**Table of crystals that contain potassium: effective electron mass, formation energy and mean nearest-neighbour distance**

The table lists the effective electron mass, formation energy and mean nearest-neighbour distance of 10 crystals that contain potassium. All values were calculated with r2SCAN in VASP. Whether each of these crystals can actually be made is not shown by such calculations. Some are known only on paper.

\begin{tabular}{lrrr}
\hline
crystal & electron mass (mₑ) & formation energy (eV/atom) & mean nearest-neighbour distance (Å) \\
\hline
KLaZr2O6 (Pmm2) & 0.710 & -3.54 & 2.191 \\
KLaZrSnO6 (P-42c) & 0.566 & -2.96 & 2.178 \\
KAlSnO4 (P31c) & 0.476 & -2.31 & 1.936 \\
CsKCl2 (Cmcm) & 0.460 & -2.19 & 3.156 \\
KHf2BiS6 (P4/mmm) & 0.333 & -1.20 & 2.647 \\
K2LiSbI6 (Fm-3m) & 0.370 & -1.19 & 3.196 \\
KTlPb2I6 (C2/m) & 0.423 & -1.10 & 3.288 \\
KHgS (C2/m) & 0.368 & -0.78 & 2.848 \\
Rb2KBi (F-43m) & 0.103 & -0.49 & 3.832 \\
K2PtC2 (P-3m1) & 0.258 & -0.23 & 2.105 \\
\hline
\end{tabular}

The effective electron mass and the formation energy tend to move in opposite directions. A larger effective electron mass is mostly found with a lower formation energy. One exception is KTlPb2I6 compared with KHf2BiS6: KTlPb2I6 has the larger effective electron mass of the two (0.423 mₑ against 0.333 mₑ), yet its formation energy is higher (-1.10 eV/atom against -1.20 eV/atom).

A mean formation energy of -2.94 eV/atom is obtained for the 3 crystals that contain oxygen. The remaining crystals give -1.03 eV/atom. The formation energy ranges from -3.54 eV/atom for KLaZr2O6 to -0.23 eV/atom for K2PtC2.